# Density, volume per atom and minimum direct gap of crystals that contain zinc

We calculated the density, volume per atom and minimum direct gap of 9 crystals that contain zinc with r2SCAN, using VASP, and collect the values below. Unlike the other columns, the mean atomic mass comes from the formula and not from the calculations.

```json
[
  {"crystal": "ZnPtO3", "structure": "Cmcm", "mean atomic mass (u)": 62, "density (g/cm³)": 9.9, "volume per atom (Å³)": 10.3, "minimum direct gap (eV)": 1.832},
  {"crystal": "ZnO", "structure": "zinc blende", "mean atomic mass (u)": 41, "density (g/cm³)": 5.7, "volume per atom (Å³)": 11.9, "minimum direct gap (eV)": 1.121},
  {"crystal": "ZnCd2O3", "structure": "P-3m1", "mean atomic mass (u)": 56, "density (g/cm³)": 7.8, "volume per atom (Å³)": 12.0, "minimum direct gap (eV)": 0.618},
  {"crystal": "Zn4CdS5", "structure": "P3m1", "mean atomic mass (u)": 53, "density (g/cm³)": 4.3, "volume per atom (Å³)": 20.7, "minimum direct gap (eV)": 1.949},
  {"crystal": "Zn3Se2S", "structure": "P3m1", "mean atomic mass (u)": 64, "density (g/cm³)": 4.9, "volume per atom (Å³)": 21.6, "minimum direct gap (eV)": 1.948},
  {"crystal": "ZnSe", "structure": "P6_3mc", "mean atomic mass (u)": 72, "density (g/cm³)": 5.3, "volume per atom (Å³)": 22.8, "minimum direct gap (eV)": 1.890},
  {"crystal": "Zn2GaAgSe4", "structure": "I-42m", "mean atomic mass (u)": 78, "density (g/cm³)": 5.5, "volume per atom (Å³)": 23.8, "minimum direct gap (eV)": 1.250},
  {"crystal": "Zn4Hg4Se3S5", "structure": "Cm", "mean atomic mass (u)": 91, "density (g/cm³)": 6.4, "volume per atom (Å³)": 23.8, "minimum direct gap (eV)": 0.661},
  {"crystal": "Zn2CdTe2Se", "structure": "P3m1", "mean atomic mass (u)": 96, "density (g/cm³)": 5.6, "volume per atom (Å³)": 28.7, "minimum direct gap (eV)": 0.622}
]
```

At the top of the minimum direct gap range stands Zn4CdS5 with 1.949 eV. At the bottom stands ZnCd2O3 with 0.618 eV. Crystals with a larger minimum direct gap mostly have a lower density. An exception appears between ZnPtO3 (minimum direct gap 1.832 eV, density 9.9 g/cm³) and Zn2CdTe2Se (minimum direct gap 0.622 eV, density 5.6 g/cm³). The minimum direct gap is larger for ZnPtO3, but its density is higher.